**Films that contain nickel: calculated work function, density of states near the Fermi level and net spin moment per atom**

Listed below are 10 films that contain nickel together with their work function, density of states near the Fermi level and net spin moment per atom, as calculated with vdW-DF2 using SIESTA. The crystal structures used in these calculations had previously been relaxed with PBEsol.

```
crystal          crystal structure                     film  work function (eV)  DOS within 0.2 eV of the Fermi level (states/eV per atom)  net moment per atom (μB)
MnNi(110)                CsCl type                    4.1 Å                4.29                                                      0.600                      2.22
MnFe2NiPt2(110)             P4/mmm                    7.6 Å                4.67                                                      0.857                      1.85
Fe2CoNi(110)                  Pmmm                    4.0 Å                4.73                                                      1.009                      1.95
Co4Ni(100)                    C2/m                    7.1 Å                4.46                                                      1.099                      1.49
CoNiPd(11-20)                 P3m1                    5.2 Å                4.55                                                      1.157                      0.97
Fe3Ni2(0001)                  R-3m                   12.1 Å                3.65                                                      1.177                      1.91
Ni3Cu2(0001)                     –  10 Å, Cu at the surface                5.02                                                      1.214                      0.32
Ni3Au2(0001)                     –  10 Å, Au at the surface                5.05                                                      1.242                      0.34
Co2Ni(0001)              CdI2 type                    6.0 Å                5.08                                                      1.351                      1.33
NiPd(10-10)                   R-3m                    4.6 Å                5.07                                                      1.530                      0.55
```

For most pairs of crystals, the one with the larger work function also has the higher density of states near the Fermi level. One counterexample is MnFe2NiPt2(110), whose work function of 4.67 eV is larger than that of Fe3Ni2(0001) (3.65 eV). Its density of states near the Fermi level of 0.857 states/eV per atom is nevertheless lower than the 1.177 states/eV per atom found for Fe3Ni2(0001). Averaged over the 3 crystals that contain iron, the work function is 4.35 eV. For the remaining crystals the mean is 4.79 eV.